Calculation of band gap and surface energy for films with (100) faces that contain gallium

Calculated values of the band gap and surface energy are reported here for 13 films with (100) faces that contain gallium. All calculations were carried out in VASP at the PBE level.

```
crystal           crystal structure    film  band gap (eV)  surface energy (J/m²)
Al3Ga2As3P2(100)               Imm2   4.0 Å          1.928                    0.6
Al2GaAs2P(100)                I-4m2   4.0 Å          1.823                    0.6
Al2GaAsN2(100)                 P2_1   5.2 Å          1.524                    0.7
GaIn2As3(100)                  Imm2   4.3 Å          1.483                    0.4
AlGa2As3(100)                  Imm2  10.2 Å          0.839                    0.6
GaIn4As5(100)                  Imm2   6.5 Å          0.533                    0.5
Ga5SbP4(100)                   Imm2   6.0 Å          0.440                    0.7
Sc5GaN6(100)                   C2/m  13.5 Å          0.242                    1.1
TiGa3(100)                   I4/mmm   5.7 Å          0.000                    1.4
Ga5Mo2(100)                  P4/mbm   9.1 Å          0.000                    1.4
Ga3SbS4(100)                 I4/mmm  13.7 Å          0.000                    0.1
GaSn(100)                     I-4m2  16.6 Å          0.000                    0.2
TaGa3(100)                   I4/mmm   7.7 Å          0.000                    1.4
```

No consistent trend of the band gap with the surface energy could be identified in the table.